Crystals that contain tungsten: density and volume per atom

This table summarizes calculated values of density and volume per atom for 19 crystals that contain tungsten. Each value comes from r2SCAN, as implemented in GPAW.

| crystal | structure | density (g/cm³) | volume per atom (Å³) |
|---|---|---|---|
| WMoAs2P2 | Cm | 8.5 | 15.96 |
| W3MoSi8 | P2/m | 9.0 | 13.47 |
| ZrWGe2 | P-6m2 | 9.4 | 18.50 |
| NbW | CsCl type | 13.6 | 16.87 |
| HfVWC2 | R3m | 12.0 | 12.07 |
| ZrTiWSi6 | P2 | 6.2 | 14.59 |
| AgW | Pmma | 14.8 | 16.38 |
| NbWO4 | I-4m2 | 8.4 | 11.18 |
| Hf2WMoN4 | P4mm | 13.2 | 10.87 |
| TiWN2 | P3m1 | 9.1 | 11.80 |
| Al3W | I4/mmm | 7.3 | 14.97 |
| Ti3WSi4 | Pmm2 | 6.2 | 14.77 |
| V2W2B3C | Cm | 11.2 | 9.53 |
| IrWO4 | I4_1md | 11.0 | 11.03 |
| WP | zinc blende | 9.1 | 19.56 |
| ZrW2N3 | P-3m1 | 13.0 | 10.69 |
| Ta5W3 | Cmm2 | 17.6 | 17.21 |
| TaNbWMoN4 | Pmm2 | 12.1 | 10.46 |
| VW3Si8 | Immm | 8.6 | 13.29 |

Consider WMoAs2P2 and NbWO4: their densities nearly coincide (8.5 g/cm³ and 8.4 g/cm³), whereas the volume per atom is 15.96 Å³ for the former and 11.18 Å³ for the latter. Knowing the density of a crystal in this set says little about its volume per atom. The density of a crystal is the mean atomic mass divided by the volume per atom. With the mass in u and the volume in Å³, multiplying by 1.6605 gives the density in g/cm³. The 3 crystals that contain titanium have a mean density of 7.2 g/cm³, compared with 11.2 g/cm³ for the rest.